Computed degree of spin polarisation near the Fermi level, Fermi velocity, maximum atomic spin moment and mean nearest-neighbour distance for crystals that contain palladium

Using PBEsol in Quantum ESPRESSO, we computed the degree of spin polarisation near the Fermi level, Fermi velocity, maximum atomic spin moment and mean nearest-neighbour distance of 7 crystals that contain palladium. The table summarizes what came out.

<table>
<tr><th>crystal</th><th>structure</th><th>degree of spin polarisation (%)</th><th>mean Fermi velocity (×10⁵ m/s)</th><th>max. spin moment of an atom (μB)</th><th>mean nearest-neighbour distance (Å)</th></tr>
<tr><td>Ni2Pd</td><td>P-3m1</td><td>77.80</td><td>2.58</td><td>0.800</td><td>2.47</td></tr>
<tr><td>NiPd</td><td>P-3m1</td><td>75.50</td><td>2.09</td><td>0.854</td><td>2.50</td></tr>
<tr><td>CoNiPd</td><td>P3m1</td><td>71.22</td><td>3.10</td><td>1.907</td><td>2.47</td></tr>
<tr><td>FeNiPd2</td><td>P2/m</td><td>69.71</td><td>3.03</td><td>3.082</td><td>2.61</td></tr>
<tr><td>Fe2NiPd</td><td>Pmm2</td><td>66.29</td><td>3.02</td><td>2.758</td><td>2.53</td></tr>
<tr><td>Ni2PdPt</td><td>Cmmm</td><td>64.32</td><td>2.65</td><td>0.777</td><td>2.60</td></tr>
<tr><td>MnPdTe2</td><td>P-3m1</td><td>15.94</td><td>5.63</td><td>3.592</td><td>2.78</td></tr>
</table>

The table shows an inverse tendency between mean nearest-neighbour distance and degree of spin polarisation near the Fermi level. A larger mean nearest-neighbour distance mostly comes with a lower degree of spin polarisation near the Fermi level. A counterexample: NiPd (mean nearest-neighbour distance 2.50 Å, degree of spin polarisation near the Fermi level 75.50 %) and CoNiPd (mean nearest-neighbour distance 2.47 Å, degree of spin polarisation near the Fermi level 71.22 %). The mean nearest-neighbour distance of NiPd is larger, yet its degree of spin polarisation near the Fermi level is higher.